### Surface energy, mean nearest-neighbour distance and maximum atomic spin moment of films with (111) faces

For 7 films with (111) faces, surface energy, mean nearest-neighbour distance and maximum atomic spin moment were calculated with PBEsol using Quantum ESPRESSO and are tabulated below.

```
crystal       crystal structure    film  surface energy (J/m²)  mean nearest-neighbour distance (Å)  max. spin moment of an atom (μB)
Fe(111)                     bcc   8.9 Å                   3.21                               2.3550                             2.740
Co(111)                     fcc   8.0 Å                   2.43                               2.3940                             1.776
AlCo3(111)           Cu3Au type   4.1 Å                   2.01                               2.3943                             1.583
FeNi3(111)           Cu3Au type   6.0 Å                   2.40                               2.4353                             2.952
TiCo3(111)           Cu3Au type   6.1 Å                   2.64                               2.4764                             1.349
K2MoCl6(111)              Fm-3m  11.2 Å                   0.07                               2.5758                             1.268
CuRu3(111)           Cu3Au type   6.5 Å                   2.11                               2.5962                             0.421
```

The maximum atomic spin moment is largest for FeNi3(111) (2.952 μB) and smallest for CuRu3(111) (0.421 μB). On the whole, the mean nearest-neighbour distance is smaller where the maximum atomic spin moment is larger. Compared with Co(111), FeNi3(111) has the larger maximum atomic spin moment (2.952 μB against 1.776 μB), yet its mean nearest-neighbour distance of 2.4353 Å is larger than the 2.3940 Å of Co(111).